For each of 15 films with (010) faces, the following table gives the density of states near the Fermi level and work function as calculated with r2SCAN in VASP. The geometries used here come from an earlier relaxation with PBEsol.

| crystal | crystal structure | film | DOS within 0.2 eV of the Fermi level (states/eV per atom) | work function (eV) |
|---|---|---|---|---|
| Ti5VC6(010) | C2/m | 13.6 Å | 0.28 | 3.7 |
| Al3Ag(010) | R-3m | 8.7 Å | 0.35 | 4.1 |
| PdSi(010) | Pnma | 5.2 Å | 0.39 | 4.6 |
| NiAs2(010) | Pnnm | 8.6 Å | 0.44 | 5.0 |
| Al3Ni(010) | C2/m | 6.9 Å | 0.45 | 4.3 |
| MgCu2O3(010) | Pmmn | 14.0 Å | 0.48 | 5.5 |
| TcO2(010) | P2_1/c | 7.1 Å | 0.56 | 5.8 |
| Ca2In(010) | Pnma | 5.3 Å | 0.61 | 2.8 |
| Ni2SiGe(010) | Pmc2_1 | 5.6 Å | 0.62 | 4.5 |
| TiIrSi2(010) | Pmc2_1 | 9.3 Å | 0.62 | 4.8 |
| ZrTiNiSi3(010) | Amm2 | 7.4 Å | 0.64 | 4.4 |
| V2CoSe4(010) | C2/m | 6.7 Å | 0.65 | 5.0 |
| WP2(010) | Cmc2_1 | 5.6 Å | 0.67 | 5.1 |
| WMo(010) | Cmme | 8.9 Å | 0.74 | 4.8 |
| LaSi(010) | Pnma | 5.9 Å | 0.98 | 3.0 |

Among these crystals, TcO2(010) has the largest work function, 5.8 eV, and Ca2In(010) the smallest work function, 2.8 eV. For these entries, knowing the density of states near the Fermi level does not allow the work function to be judged in any clear way.